The estimated Vickers hardness, formation energy, Poisson's ratio and Debye temperature of crystals of four elements

This table collects the estimated Vickers hardness, formation energy, Poisson's ratio and Debye temperature of 6 crystals of four elements. Each value was calculated in SevenNet 0.13.0 with SevenNet-0.

```
crystal       structure  estimated Vickers hardness (GPa)  formation energy (eV/atom)  Poisson's ratio  elastic Debye temperature (K)
AlGaInP3           P3m1                              4.40                      -0.406             0.32                         329.72
Al3InBP5             Cm                              5.03                      -0.381             0.33                         408.63
GaInAsP      I2_12_12_1                              3.80                      -0.295             0.31                         259.92
Al2Ga5Sb4P3         R3m                              2.56                      -0.247             0.34                         219.19
GaIn4Sb3As2          Cm                              2.08                      -0.160             0.34                         168.24
InB3Sb2P2           R3m                              4.20                       0.199             0.36                         295.35
```

In general, a higher formation energy goes with a higher Poisson's ratio, although the trend is not strict. The trend does not hold for GaInAsP and AlGaInP3. Although the formation energy of GaInAsP is higher, at -0.295 eV/atom compared with -0.406 eV/atom, its Poisson's ratio is lower: 0.31 against 0.32. Among these crystals, InB3Sb2P2 has the highest formation energy, at 0.199 eV/atom, and AlGaInP3 the lowest, at -0.406 eV/atom. The mean formation energy is -0.069 eV/atom among the 3 crystals that contain antimony and -0.361 eV/atom among the others.